**Crystals of three elements: calculated longitudinal speed of sound, elastic constant C44 and refractive index**

Below are 9 crystals of three elements with their longitudinal speed of sound, elastic constant C44 and refractive index, as calculated using VASP with PBEsol.

```
crystal  structure  longitudinal speed of sound (km/s)  C44 (GPa)  long-wavelength refractive index
K5ICl4        R-3m                                 3.5       13.4                             1.593
Sr2PCl        R-3m                                 4.2       20.2                             2.364
Li4PH       I4_1/a                                 6.5       22.5                             2.595
KSbO3          R-3                                 5.1       23.7                             1.798
Li4IN         R-3m                                 4.7       24.8                             2.247
NaBiS2        R-3m                                 3.9       25.6                             2.940
CaZn3O4       R-3m                                 6.4       56.4                             2.236
Ca2ZnO3      P-3m1                                 6.7       57.5                             2.075
GeSiC2       P-4m2                                 9.6      213.5                             2.753
```

Where elastic constant C44 is higher, longitudinal speed of sound is usually higher too. Compare NaBiS2 with Li4PH. The elastic constant C44 of NaBiS2 is higher (25.6 GPa against 22.5 GPa), yet its longitudinal speed of sound (3.9 km/s) is lower than that of Li4PH (6.5 km/s). Longitudinal speed of sound ranges from 3.5 km/s for K5ICl4 up to 9.6 km/s for GeSiC2.